## Table of minimum optical phonon frequency, density and maximum zone-centre phonon frequency without LO shift for crystals that contain beryllium

The table below gives the minimum optical phonon frequency, density and maximum zone-centre phonon frequency without LO shift of 14 crystals that contain beryllium, calculated with PET-OMat-S in UPET 0.3.1. Unlike the other columns, the mean atomic mass needs no calculation, since the formula alone fixes it.

| crystal | structure | min. optical phonon at Γ (cm⁻¹) | density (g/cm³) | max. phonon at Γ, no LO shift (cm⁻¹) | mean atomic mass (u) |
|---|---|---|---|---|---|
| LiZnBe2Al2 | Pm | -257 | 2.791 | 581.54 | 24.05 |
| BeAl2C2 | P-3m1 | -191 | 2.902 | 688.28 | 17.40 |
| ZnBe2Al2Ni | Pm | -122 | 4.095 | 583.00 | 32.68 |
| Be3BiSb | Pmm2 | -82 | 5.955 | 448.85 | 71.56 |
| BeAu2SnS4 | I-4 | -37 | 6.340 | 486.79 | 81.24 |
| K4BeSb2 | R-3m | 27 | 2.349 | 697.77 | 58.42 |
| MgBe3HgS5 | R3m | 36 | 3.747 | 629.78 | 41.22 |
| Be4CdSe5 | I-4m2 | 50 | 4.632 | 567.71 | 54.33 |
| Be4CdSe3S2 | I-4m2 | 51 | 4.106 | 599.51 | 44.95 |
| Sc3BePS4 | P-43m | 62 | 2.811 | 635.61 | 33.68 |
| BeGeP2 | I-42d | 136 | 3.361 | 599.74 | 35.90 |
| MgBe2P2 | P-3m1 | 160 | 2.414 | 503.49 | 20.86 |
| BeFeNiSi | F-43m | 275 | 6.416 | 419.73 | 37.91 |
| MnBe3 | Cu3Au type | 448 | 3.953 | 580.27 | 20.49 |

A higher density usually goes with a lower maximum zone-centre phonon frequency without LO shift in this table. This is a tendency, and it has exceptions. The tendency does not hold everywhere. Take MgBe3HgS5 and MgBe2P2: MgBe3HgS5 has the higher density, 3.747 g/cm³ against 2.414 g/cm³, but its maximum zone-centre phonon frequency without LO shift of 629.78 cm⁻¹ is higher than the 503.49 cm⁻¹ of MgBe2P2. Look also at BeGeP2 and LiZnBe2Al2. The density is higher for BeGeP2, with 3.361 g/cm³ against 2.791 g/cm³ for LiZnBe2Al2. The maximum zone-centre phonon frequency without LO shift of BeGeP2, however, is higher: 599.74 cm⁻¹ for BeGeP2 against 581.54 cm⁻¹ for LiZnBe2Al2. If we sort the table by density, BeFeNiSi comes out on top with 6.416 g/cm³ and K4BeSb2 at the bottom with 2.349 g/cm³. Read the negative entries in this phonon table as imaginary frequencies. Where one appears, the structure as given is not stable. It is worth remembering that these calculations do not settle whether the crystals can be made. Several of them may exist only on paper.